Films with (10-11) faces: mean nearest-neighbour distance and surface energy

For 11 films with (10-11) faces we have calculated the mean nearest-neighbour distance and surface energy with MEAM, using LAMMPS, and the results are collected in the following table.

| crystal | crystal structure | film | mean nearest-neighbour distance (Å) | surface energy (J/m²) |
|---|---|---|---|---|
| AlCo(10-11) | R-3m | 4.7 Å | 2.35 | 1.332 |
| Cu4Pt(10-11) | R-3m | 4.5 Å | 2.46 | 1.409 |
| Ni4Pd(10-11) | R-3m | 8.9 Å | 2.47 | 1.734 |
| Ni2Cu3(10-11) | R-3m | 6.4 Å | 2.47 | 1.580 |
| Cu(10-11) | hcp | 5.9 Å | 2.50 | 1.278 |
| NiPd(10-11) | R-3m | 9.3 Å | 2.53 | 1.493 |
| CuPt(10-11) | R-3m | 9.2 Å | 2.57 | 1.685 |
| Rh(10-11) | hcp | 6.2 Å | 2.68 | 2.746 |
| MgAl4(10-11) | R-3m | 5.0 Å | 2.80 | 0.824 |
| Ti(10-11) | hcp | 6.6 Å | 2.82 | 2.351 |
| Al(10-11) | hcp | 10.9 Å | 2.82 | 0.719 |

Comparing the surface energy with the mean nearest-neighbour distance, we find no clear pattern connecting the two for these crystals. If we separate out the 3 crystals that contain aluminium, their mean surface energy comes to 0.958 J/m², compared with 1.784 J/m² for the others.